Below are the ionisation energy, minimum direct gap and electron affinity of 7 films that contain aluminium, each obtained from an HSE06@PBE calculation in GPAW. The structures used here were first relaxed with PBEsol.

| crystal | crystal structure | film | ionisation energy (eV) | minimum direct gap (eV) | electron affinity (eV) |
|---|---|---|---|---|---|
| Al2InSbAs2(010) | Imm2 | 8.5 Å | 5.0 | 1.49 | 3.871 |
| Al5AsP4(100) | I-4 | 4.4 Å | 5.5 | 0.92 | 4.865 |
| Al2Ga3AsP4(010) | Cm | 7.8 Å | 5.9 | 2.24 | 3.944 |
| Al3InN4(010) | Cm | 4.8 Å | 6.1 | 2.33 | 3.774 |
| AlN(110) | zinc blende | 13.9 Å | 6.6 | 4.12 | 2.581 |
| GaAlN2(100) | Pmn2_1 | 9.4 Å | 6.8 | 3.75 | 3.039 |
| Al2Si2O7(001) | C2/c | 13.2 Å | 8.2 | 6.62 | 1.628 |

For Al5AsP4(100) the electron affinity is 4.865 eV, the largest electron affinity listed. For Al2Si2O7(001) it is 1.628 eV, the smallest electron affinity listed. A larger minimum direct gap mostly goes with a smaller electron affinity in this table. Al2Ga3AsP4(010) runs against this: its minimum direct gap is larger than that of Al2InSbAs2(010) (2.24 eV against 1.49 eV), yet its electron affinity is larger (3.944 eV against 3.871 eV).